Table of minimum optical phonon frequency and mean nearest-neighbour distance for crystals of four elements

10 crystals of four elements. Columns: minimum optical phonon frequency and mean nearest-neighbour distance. Values calculated with MACE-MPA-0, run in MACE 0.3.16.

| crystal | structure | min. optical phonon at Γ (cm⁻¹) | mean nearest-neighbour distance (Å) |
|---|---|---|---|
| CsAsH2O4 | P2_1 | 23.02 | 1.5045 |
| NbPb2BiO6 | Amm2 | 46.76 | 2.0887 |
| MgCdSn2O4 | Pm | 51.04 | 2.1066 |
| SnPbBi2O6 | R32 | −115.57 | 2.1568 |
| KYSn2O6 | I-42m | −171.95 | 2.1730 |
| GaInAu2S4 | I-4 | −29.34 | 2.3981 |
| RbLiNb2S6 | R32 | −142.94 | 2.5307 |
| Ti2TaSi4Ge2 | C222 | 129.08 | 2.5527 |
| Ga3InSb3As | Amm2 | 37.91 | 2.6509 |
| Sc2GaAuGe2 | Pmm2 | 41.83 | 2.6724 |

Range of mean nearest-neighbour distance: from 1.5045 Å for CsAsH2O4 to 2.6724 Å for Sc2GaAuGe2. Checked mean nearest-neighbour distance against minimum optical phonon frequency: no clear connection in these data. Mean nearest-neighbour distance is almost the same for RbLiNb2S6 and Ti2TaSi4Ge2, 2.5307 Å and 2.5527 Å. Minimum optical phonon frequency differs clearly: −142.94 cm⁻¹ and 129.08 cm⁻¹.

The phonon frequencies are tabulated below, with imaginary frequencies written as negative numbers. A structure with one or more of these is not stable in this form.